Each of the 19 films with (110) faces below is given with its electron affinity, mean nearest-neighbour distance and band gap. These were calculated with r2SCAN in VASP 6.6.1.

\begin{tabular}{lrrrrr}
\hline
crystal & crystal structure & film & electron affinity (eV) & mean nearest-neighbour distance (Å) & band gap (eV) \\
\hline
Na3BrCl2(110) & I4/mmm & 8.6 Å & 1.28 & 2.7868 & 5.561 \\
RbNaF2(110) & P4/mmm & 13.2 Å & 0.51 & 2.4735 & 5.347 \\
Li2SiO3(110) & Cmc2\_1 & 9.3 Å & 1.05 & 1.6946 & 4.933 \\
CaBrCl(110) & P2/m & 3.5 Å & 1.95 & 2.7239 & 4.750 \\
HfO2(110) & I4\_1/amd & 5.6 Å & 2.53 & 1.9474 & 4.459 \\
CsTlICl(110) & P4mm & 13.7 Å & 1.73 & 3.1642 & 3.450 \\
PaYO4(110) & I4\_1/amd & 3.8 Å & 2.16 & 2.1511 & 3.414 \\
CaSe(110) & rock salt & 10.4 Å & 2.34 & 2.9018 & 2.117 \\
AlN(110) & zinc blende & 4.6 Å & 3.24 & 1.8161 & 2.077 \\
ScN(110) & zinc blende & 8.6 Å & 1.94 & 2.0589 & 1.746 \\
SrCaPCl(110) & P4/mmm & 6.1 Å & 2.20 & 2.8792 & 1.525 \\
GaP(110) & zinc blende & 7.7 Å & 4.11 & 2.3304 & 1.504 \\
PbSe(110) & rock salt & 8.6 Å & 3.43 & 2.8639 & 1.394 \\
AlAs(110) & zinc blende & 12.0 Å & 4.24 & 2.4364 & 1.377 \\
AgBr(110) & rock salt & 14.0 Å & 4.43 & 2.8233 & 1.250 \\
YScInN3(110) & I4mm & 7.0 Å & 2.60 & 2.2551 & 1.191 \\
Cs2Te3(110) & Cmc2\_1 & 20.6 Å & 3.18 & 3.2094 & 0.931 \\
CdSnP2(110) & I-42d & 6.3 Å & 4.74 & 2.4915 & 0.757 \\
BSb(110) & zinc blende & 7.4 Å & 4.54 & 2.2351 & 0.373 \\
\hline
\end{tabular}

Knowing the mean nearest-neighbour distance of a crystal here says little about its band gap. For mean nearest-neighbour distance, Na3BrCl2(110) and AgBr(110) are close, at 2.7868 Å and 2.8233 Å. For band gap they are far apart, at 5.561 eV and 1.250 eV. Of these crystals, Cs2Te3(110) has the largest mean nearest-neighbour distance, at 3.2094 Å. Li2SiO3(110) has the smallest mean nearest-neighbour distance, at 1.6946 Å.